WC calculations in SIESTA give the elastic constant C44, elastic constant C11 and density of the 7 crystals with the bcc structure listed here.

```
crystal	C44 (GPa)	C11 (GPa)	density (g/cm³)
Ta	76	291.37	17.0
Ag	74	115.55	10.5
Mo	109	493.60	10.3
Fe	112	304.68	8.4
In	9	41.88	7.2
Na	8	10.32	1.0
Li	13	12.92	0.6
```

As a rule, where the elastic constant C11 is higher, the density is higher too. Exceptions exist. For Mo, the elastic constant C11 is 493.60 GPa and the density 10.3 g/cm³, for Ta they are 291.37 GPa and 17.0 g/cm³, so the elastic constant C11 of Mo is higher while its density is lower.